Below are band gap and surface energy of 12 films that contain lead. All values were calculated with PBEsol using VASP 6.6.1.

```
crystal,crystal structure,film,band gap (eV),surface energy (J/m²)
Si2PbC3(11-20),P3m1,6.6 Å,0.42,1.702
SnPb2Te2Se(10-10),P-3m1,3.8 Å,0.00,0.554
Mg2Pb(111),antifluorite,12.0 Å,0.00,0.456
InPb4Te5(100),I4/mmm,6.8 Å,0.00,0.450
MgPb2(11-20),P-6m2,5.2 Å,0.00,0.442
Pb3Te2Se(10-10),P-3m1,7.7 Å,0.55,0.425
Pb3TeSe2(001),Immm,13.2 Å,0.74,0.394
PbSnS2(100),C2/m,20.6 Å,0.40,0.355
PbF2(001),P4_12_12,6.0 Å,3.88,0.344
Pb2TeS(11-20),R-3m,8.7 Å,1.06,0.333
SnPb4Se5(010),R-3m,4.3 Å,1.32,0.266
CdPb3S4(11-20),R-3m,4.1 Å,1.98,0.239
```

A larger band gap tends to go with a lower surface energy in this set. The trend breaks for Si2PbC3(11-20) and MgPb2(11-20). Although the band gap of Si2PbC3(11-20) is larger, at 0.42 eV against 0.00 eV, its surface energy of 1.702 J/m² is higher than the 0.442 J/m² of MgPb2(11-20). The surface energy ranges from 0.239 J/m² for CdPb3S4(11-20) to 1.702 J/m² for Si2PbC3(11-20).